Listed here are 6 crystals of four elements together with their elastic constant C44, elastic constant C11, effective hole mass and elastic constant C13. All values were obtained from PBE calculations carried out in VASP.

```
crystal     structure  C44 (GPa)  C11 (GPa)  hole mass (mₑ)  C13 (GPa)
ZnGaInTe4         I-4         19         42             0.2      17.73
HgWTeO6       P-42_1m         12        100             1.7      19.22
ZnCdSeS           R3m         19         88             0.2      35.29
Lu2AlGaO6          R3         76        320             2.5      73.56
Zr2NiPtSn2        R3m         68        215             0.6      82.37
ZrHfGeO6         P3m1        173        320             1.0     199.79
```

Across the table, the effective hole mass is usually larger where the elastic constant C11 is higher. Compared with HgWTeO6, Zr2NiPtSn2 has a higher elastic constant C11 (215 GPa versus 100 GPa) but a smaller effective hole mass (0.6 mₑ versus 1.7 mₑ), contrary to the general pattern.